For 7 point defects in crystals that contain oxygen I calculated the change in volume per atom, gap between filled and empty levels and maximum atomic spin moment with HSE06, using the unnamed plane-wave code, and collected the results in the table below.

\begin{tabular}{lrrrrr}
\hline
crystal & crystal structure & defect & change in volume (\%) & gap between filled and empty levels (eV) & max. spin moment of an atom (μB) \\
\hline
BaWO4 & I4\_1/a & Cs-doped, cell of 24 atoms & 4.9 & 0.5 & 0.253 \\
SrCaO4 & C2 & La-doped, cell of 54 atoms & 1.7 & 3.2 & 0.544 \\
TiO2 & I4\_1/amd & Ru-doped, cell of 30 atoms & 0.6 & 2.1 & 1.166 \\
HfO2 & P4\_2/nmc & Er-doped, cell of 24 atoms & 0.3 & 1.5 & 3.507 \\
ZrO2 & P2\_1/c & Zn-doped, cell of 24 atoms & 0.3 & 1.7 & 0.790 \\
La2O3 & P-3m1 & Er-doped, cell of 45 atoms & -1.0 & 5.3 & 2.973 \\
SrTiO3 & I4/mcm & Ru-doped, cell of 40 atoms & -1.1 & 2.2 & 3.113 \\
\hline
\end{tabular}

The maximum atomic spin moment ranges from 0.253 μB for Cs-doped BaWO4 up to 3.507 μB for Er-doped HfO2. As a rough rule, crystals with a larger maximum atomic spin moment here tend to have a smaller change in volume per atom, though not in every case. For Er-doped HfO2 and Er-doped La2O3, the maximum atomic spin moment is 3.507 μB and 2.973 μB, and the change in volume per atom is 0.3 % and -1.0 %. Here the crystal with the larger maximum atomic spin moment has the larger change in volume per atom, against the tendency.